Listed here are 12 films with (11-20) faces that contain phosphorus together with their surface energy and mean nearest-neighbour distance, which were obtained from SevenNet-l3i5 calculations in SevenNet 0.13.0.

| crystal | crystal structure | film | surface energy (J/m²) | mean nearest-neighbour distance (Å) |
|---|---|---|---|---|
| MoP(11-20) | WC type | 4.9 Å | 1.622 | 2.463 |
| Zr2Co2SbP(11-20) | R3m | 6.3 Å | 1.517 | 2.465 |
| Ti2PBr(11-20) | P-6m2 | 10.1 Å | 1.033 | 2.511 |
| In5As4P(11-20) | R3m | 6.4 Å | 0.464 | 2.646 |
| Ga3SbAsP(11-20) | P3m1 | 8.1 Å | 0.482 | 2.439 |
| BP(11-20) | R-3m | 6.4 Å | 1.654 | 1.817 |
| AlGaInP3(11-20) | P3m1 | 7.9 Å | 0.662 | 2.382 |
| Al5AsP4(11-20) | R3m | 5.9 Å | 0.894 | 2.359 |
| ZnSiAsP(11-20) | R3m | 3.9 Å | 0.472 | 2.324 |
| AlInAsP(11-20) | R3m | 8.2 Å | 0.517 | 2.449 |
| Al2Ga3As3P2(11-20) | R3m | 8.0 Å | 0.664 | 2.403 |
| In3AsP2(11-20) | P3m1 | 6.3 Å | 0.531 | 2.590 |

With 2.646 Å, In5As4P(11-20) shows the largest mean nearest-neighbour distance in the table, while the smallest mean nearest-neighbour distance, 1.817 Å, belongs to BP(11-20). Comparing the mean nearest-neighbour distance with the surface energy across the table reveals no systematic trend. Close agreement in mean nearest-neighbour distance between Zr2Co2SbP(11-20) (2.465 Å) and AlInAsP(11-20) (2.449 Å) is not matched by their surface energy, which is 1.517 J/m² and 0.517 J/m².